Films that contain oxygen compared by ionisation energy and band gap

Calculated values of ionisation energy and band gap for 7 films that contain oxygen follow. All runs used optB88-vdW in CP2K 2026.2. All calculations use structures relaxed earlier with r2SCAN.

<table>
<tr><th>crystal</th><th>crystal structure</th><th>film</th><th>ionisation energy (eV)</th><th>band gap (eV)</th></tr>
<tr><td>HfO2(001)</td><td>Pbca</td><td>10.1 Å</td><td>7.6</td><td>3.690</td></tr>
<tr><td>HfTiO4(100)</td><td>I-4m2</td><td>3.9 Å</td><td>7.5</td><td>3.687</td></tr>
<tr><td>NaReO4(001)</td><td>I4_1/a</td><td>8.7 Å</td><td>8.4</td><td>3.584</td></tr>
<tr><td>NaSbO3(11-20)</td><td>R-3</td><td>8.0 Å</td><td>7.2</td><td>1.936</td></tr>
<tr><td>SrBi2O6(11-20)</td><td>P-31m</td><td>11.2 Å</td><td>7.2</td><td>0.801</td></tr>
<tr><td>Cs2O(11-20)</td><td>R-3m</td><td>6.2 Å</td><td>2.6</td><td>0.716</td></tr>
<tr><td>GaCuO2(11-20)</td><td>R-3m</td><td>7.4 Å</td><td>4.9</td><td>0.524</td></tr>
</table>

The band gap tends to be larger where the ionisation energy is higher. One exception: NaReO4(001) has a higher ionisation energy than HfO2(001) (8.4 eV against 7.6 eV), while its band gap is smaller (3.584 eV against 3.690 eV). The ionisation energy ranges from 2.6 eV for Cs2O(11-20) to 8.4 eV for NaReO4(001).